Surface energy, mean nearest-neighbour distance and ionisation energy across films that contain tantalum

For 7 films that contain tantalum, I ran PBEsol calculations in Quantum ESPRESSO and collected the surface energy, mean nearest-neighbour distance and ionisation energy in the table below.

\begin{tabular}{lrrrrr}
\hline
crystal & crystal structure & film & surface energy (J/m²) & mean nearest-neighbour distance (Å) & ionisation energy (eV) \\
\hline
TaNO(100) & P2\_1/c & 9.8 Å & 1.41 & 1.981 & 6.9 \\
TaInO4(001) & P2/c & 10.3 Å & 1.43 & 1.940 & 6.8 \\
TaAs(11-20) & WC type & 6.8 Å & 2.21 & 2.560 & 4.6 \\
Ta2O5(110) & Cmmm & 11.1 Å & 0.70 & 1.905 & 6.6 \\
MgTa2O6(100) & P4\_2/mnm & 4.7 Å & 1.16 & 1.874 & 8.1 \\
ScTaO4(001) & C2/m & 13.0 Å & 0.72 & 1.930 & 6.8 \\
TaNbO5(010) & P2\_1/m & 7.7 Å & 0.67 & 1.868 & 6.5 \\
\hline
\end{tabular}

Of all entries, TaAs(11-20) has the highest surface energy (2.21 J/m²), while the surface energy of TaNbO5(010) is lowest (0.67 J/m²). There is a tendency for the surface energy to be higher where the mean nearest-neighbour distance is larger. The trend breaks for TaNO(100) and TaInO4(001). Although TaNO(100) has the larger mean nearest-neighbour distance of the two (1.981 Å and 1.940 Å), its surface energy is lower, at 1.41 J/m² against 1.43 J/m². Compare TaInO4(001) and ScTaO4(001): almost equal in mean nearest-neighbour distance (1.940 Å vs. 1.930 Å), yet the surface energy differs clearly (1.43 J/m² vs. 0.72 J/m²).